# Computed surface energy and work function for a set of films with (010) faces that contain antimony

Each row of the table corresponds to one of 12 films with (010) faces that contain antimony and gives its surface energy and work function. The values were calculated with PBE using VASP 6.6.1.

```
crystal           crystal structure    film  surface energy (J/m²)  work function (eV)
TaNbSb2(010)                   Imm2   5.6 Å                  1.536                 4.2
Al2Ni3Sb2(010)                   Cm   5.9 Å                  1.114                 4.7
CaSb2(010)                   P2_1/m   6.4 Å                  0.647                 4.0
Ba2AlSb(010)                   Amm2  10.5 Å                  0.604                 2.8
AlGa2SbAs2(010)                Imm2   6.3 Å                  0.559                 4.8
Ga4InSb2As3(010)               Imm2   6.4 Å                  0.501                 4.5
Na4VSbAs4(010)                 I222  10.5 Å                  0.494                 3.7
GaIn2Sb2P(010)                 Imm2  20.0 Å                  0.380                 4.4
Sn5Sb(010)                       Cm   9.1 Å                  0.358                 4.1
Sb2Te2Se(010)                    Pm   6.3 Å                  0.336                 4.4
InAu2Sb(010)                 P2_1/m   8.6 Å                  0.281                 4.2
GeSnSb2Te5(010)                  Cm   9.3 Å                  0.177                 4.7
```

The surface energies do not follow the work functions in any clear way across this set. The work function ranges from 2.8 eV for Ba2AlSb(010) up to 4.8 eV for AlGa2SbAs2(010).